Calculations with PET-MAD-S 1.6, run in UPET, supply the surface energy and mean nearest-neighbour distance of the 8 films that contain cobalt in the table.

| crystal | crystal structure | film | surface energy (J/m²) | mean nearest-neighbour distance (Å) |
|---|---|---|---|---|
| LaCoO3(11-20) | R-3c | 5.4 Å | 1.42 | 1.96 |
| CoPtSeO(11-20) | R3m | 6.1 Å | 0.98 | 1.99 |
| CoPdSeO(11-20) | R3m | 9.5 Å | 0.85 | 2.01 |
| Co2NiSi6(100) | I4/mmm | 5.6 Å | 1.78 | 2.28 |
| CoSi2(110) | fluorite | 7.5 Å | 1.83 | 2.28 |
| CoSi(001) | P2_13 | 4.4 Å | 2.15 | 2.28 |
| HfCo2Si2(100) | I4/mmm | 5.6 Å | 2.87 | 2.31 |
| AlCoW(0001) | P3_112 | 10.7 Å | 1.98 | 2.51 |

The mean nearest-neighbour distance ranges from 1.96 Å for LaCoO3(11-20) to 2.51 Å for AlCoW(0001). As a rule, the crystals with the larger mean nearest-neighbour distance also show the higher surface energy. One exception involves CoPdSeO(11-20) and LaCoO3(11-20). Although CoPdSeO(11-20) has the larger mean nearest-neighbour distance, with 2.01 Å against 1.96 Å, its surface energy of 0.85 J/m² is lower than that of LaCoO3(11-20), 1.42 J/m².